**Density of states near the Fermi level and Fermi velocity of crystals of space group P3m1**

Below are the density of states near the Fermi level and Fermi velocity of 12 crystals of space group P3m1. We calculated them with PBEsol, using FLEUR. Bear in mind that the mean atomic mass is not a computed value. The formula fixes it.

| crystal | DOS within 0.2 eV of the Fermi level (states/eV per atom) | mean Fermi velocity (×10⁵ m/s) | mean atomic mass (u) |
|---|---|---|---|
| CoNiMo | 1.128 | 3.06 | 71 |
| AgRhRu2 | 1.065 | 3.64 | 103 |
| VFeC | 1.010 | 2.25 | 40 |
| FeCo2Ni | 0.902 | 3.06 | 58 |
| TaWN2 | 0.760 | 2.84 | 98 |
| CuRhSbAs | 0.607 | 5.59 | 91 |
| TaWN | 0.570 | 6.32 | 126 |
| GaAuAsP | 0.495 | 5.90 | 93 |
| NiCuSbAs | 0.395 | 6.79 | 80 |
| WMoGeC | 0.368 | 4.57 | 91 |
| NbWC | 0.357 | 6.35 | 96 |
| Hg2AsI | 0.310 | 6.57 | 151 |

Compare the Fermi velocity with the density of states near the Fermi level. In most cases the crystal whose Fermi velocity is higher has the lower density of states near the Fermi level. AgRhRu2 is an exception. Its Fermi velocity is higher than that of TaWN2 (3.64 ×10⁵ m/s against 2.84 ×10⁵ m/s). Yet its density of states near the Fermi level is higher: 1.065 states/eV per atom against 0.760 states/eV per atom. Take the averages. The 4 crystals that contain arsenic come to 0.452 states/eV per atom in density of states near the Fermi level, and the rest to 0.770 states/eV per atom.